### Table of surface energy and mean nearest-neighbour distance for films with (001) faces that contain silicon

Listed are 17 films with (001) faces that contain silicon with their surface energy and mean nearest-neighbour distance, each calculated with MACE-MPA-0 in MACE 0.3.16.

```
crystal        crystal structure    film  surface energy (J/m²)  mean nearest-neighbour distance (Å)
ZrSiO4(001)               I4_1/a  10.5 Å                   0.82                               1.7474
MgSiO3(001)                 C2/c   7.4 Å                   1.23                               1.7076
CoPdSi2(001)                P2_1   9.3 Å                   1.29                               2.3393
CoNi2Si6(001)               Immm  11.3 Å                   1.32                               2.3110
PtSi(001)                   Pnma   8.9 Å                   1.38                               2.4330
PdSi(001)                   Pnma  12.2 Å                   1.47                               2.4569
NiPdSi2(001)              P2_1/m  17.8 Å                   1.56                               2.3302
Ni3Si2Ge(001)               Pmmn   9.5 Å                   1.64                               2.3268
Cr2MoSi6(001)               C222  12.9 Å                   1.69                               2.4755
CoNi3Si4(001)             P2_1/m   7.7 Å                   1.78                               2.2908
CoRuSiGe(001)               P2_1  14.1 Å                   1.79                               2.3452
HfSi2(001)                  Cmcm   5.5 Å                   1.87                               2.5103
CoSi(001)                  P2_13   6.7 Å                   1.98                               2.3040
NbMnSi2(001)                P2_1  14.3 Å                   1.99                               2.3915
ZrSi(001)                   Pnma  10.6 Å                   2.21                               2.5612
WMoSi4(001)             I4_1/amd  15.6 Å                   2.23                               2.5793
WSi2(001)                 I4/mmm  11.8 Å                   2.24                               2.5637
```

In the table, the largest mean nearest-neighbour distance belongs to WMoSi4(001) (2.5793 Å) and the smallest mean nearest-neighbour distance to MgSiO3(001) (1.7076 Å). A higher surface energy mostly goes with a larger mean nearest-neighbour distance. A counterexample is CoSi(001), whose surface energy of 1.98 J/m² is higher than the 1.38 J/m² of PtSi(001), while its mean nearest-neighbour distance, 2.3040 Å, is smaller than the 2.4330 Å found for PtSi(001).